We calculated the elastic constant C44 and minimum optical phonon frequency for 6 crystals of space group R3m, using SevenNet-0 in SevenNet 0.13.0, and collected the results in the table that follows.

```
crystal	C44 (GPa)	min. optical phonon at Γ (cm⁻¹)
Zn4CdO5	24	40.8
ZrHf2CN	36	62.9
NaGdSeS	17	92.7
Si3C	44	160.6
GaCuO2	17	66.0
Na2Li2SeS	15	81.4
```

Si3C comes out with the highest minimum optical phonon frequency in the table, 160.6 cm⁻¹, while Zn4CdO5 has the lowest, 40.8 cm⁻¹. Sorting by minimum optical phonon frequency leaves the elastic constants C44 scattered, so for this set there is no clear link between them.